### Table of mean nearest-neighbour distance, effective electron mass, formation energy and density for crystals of space group Pm

The table lists 12 crystals of space group Pm. For each, it gives the mean nearest-neighbour distance, effective electron mass, formation energy and density. All values were calculated with rev-vdW-DF2 in VASP 6.6.1.

| crystal | mean nearest-neighbour distance (Å) | electron mass (mₑ) | formation energy (eV/atom) | density (g/cm³) |
|---|---|---|---|---|
| Au2C2SN2O | 1.457 | 0.89 | 0.0959 | 5.753 |
| Cu2C2SN2O | 1.419 | 1.06 | -0.0672 | 3.012 |
| Ge7SnTe2Se5S | 2.615 | 0.23 | -0.2284 | 5.459 |
| Ge3SnTeSe2S | 2.594 | 0.24 | -0.2767 | 5.392 |
| Ge4Se3S | 2.541 | 0.24 | -0.2824 | 5.060 |
| Ge4SeS3 | 2.472 | 0.26 | -0.3556 | 4.493 |
| Ge2Sn6Te2Se5S | 2.731 | 0.22 | -0.3594 | 5.843 |
| Pb4Te2SeS | 3.022 | 0.15 | -0.4697 | 7.817 |
| Pb8Te2Se3S3 | 2.960 | 0.37 | -0.5238 | 7.790 |
| Be4IBr6Cl | 2.176 | 0.47 | -1.2388 | 3.514 |
| Cr3WO12 | 1.687 | 1.75 | -1.7880 | 4.599 |
| Mg2CdSnO4 | 2.100 | 0.64 | -1.9407 | 5.519 |

A larger mean nearest-neighbour distance mostly goes with a smaller effective electron mass. The link is not strict. Not every pair fits. Pb8Te2Se3S3 has the larger mean nearest-neighbour distance, 2.960 Å compared with 2.594 Å for Ge3SnTeSe2S. Its effective electron mass, 0.37 mₑ, is larger than the 0.24 mₑ of Ge3SnTeSe2S. The top value of the mean nearest-neighbour distance belongs to Pb4Te2SeS: 3.022 Å. The bottom value belongs to Cu2C2SN2O: 1.419 Å.

A calculated result says nothing about synthesis. Some of these crystals have only been predicted.